Minimum direct gaps of crystals that contain arsenic

For 10 crystals that contain arsenic, the table reports the minimum direct gaps. These are calculated values: GPAW 26.7.0 was used with PBE throughout. The calculations use structures that had first been relaxed with PBEsol. The mean atomic mass depends only on the formula and is listed for reference, not as a calculated result.

```
crystal,mean atomic mass (u),minimum direct gap (eV)
Al2Ga3AsP4 (Cm),46,1.87
Al2In4AsP5 (Pmm2),62,1.14
GaAlAs2 (Cm),62,0.98
Cu6Hg3As4S12 (R3),67,0.41
Al6Sb3AsP2 (Cm),55,0.44
AlGa4InAs2P4 (Cm),58,1.30
As2O5 (Fdd2),33,2.27
Al5As4P (Cm),47,1.91
Al3AsP2 (I-4m2),36,1.86
AgAsO2 (C2),54,2.57
```

As a general tendency, the mean atomic mass is lower where the minimum direct gap is larger. Not every pair follows the trend. AgAsO2, whose minimum direct gap is larger than that of Al3AsP2 (2.57 eV versus 1.86 eV), has a mean atomic mass of 54 u, which is higher than the 36 u found for Al3AsP2. Al2In4AsP5 and Al6Sb3AsP2 also go against the tendency. Of the two, Al2In4AsP5 has the larger minimum direct gap (1.14 eV versus 0.44 eV), and still its mean atomic mass is higher, with 62 u for Al2In4AsP5 against 55 u for Al6Sb3AsP2. The minimum direct gap ranges from 0.41 eV for Cu6Hg3As4S12 to 2.57 eV for AgAsO2.